For each of 9 crystals of space group R3m that contain sulfur, the table gives the elastic constant C13, maximum zone-centre phonon frequency without LO shift, minimum optical phonon frequency and lattice parameter a as calculated with PBE+D3(BJ) in VASP 6.6.1.

```
crystal,C13 (GPa),"max. phonon at Γ, no LO shift (cm⁻¹)",min. optical phonon at Γ (cm⁻¹),a (Å)
WS2,15,431.3,295.79,3.16
WTeS,20,396.1,152.06,3.32
ReTeS,34,379.3,104.64,3.24
CeZrS2O2,26,495.0,88.60,3.78
Ga2SeS,11,331.0,62.93,3.68
BiSbS3,21,274.5,49.44,3.94
InS,14,289.4,47.04,3.88
ScBiTe2S,28,243.9,40.34,4.04
Bi2Sb2Te3S3,25,239.5,21.01,4.14
```

There is no clear trend linking the lattice parameter a to the elastic constant C13 in these results. For the crystals that contain tellurium, 4 in all, the mean elastic constant C13 comes to 27 GPa, against 17 GPa for the remaining ones. At the top of the elastic constant C13 range is ReTeS with 34 GPa, and at the bottom is Ga2SeS with 11 GPa.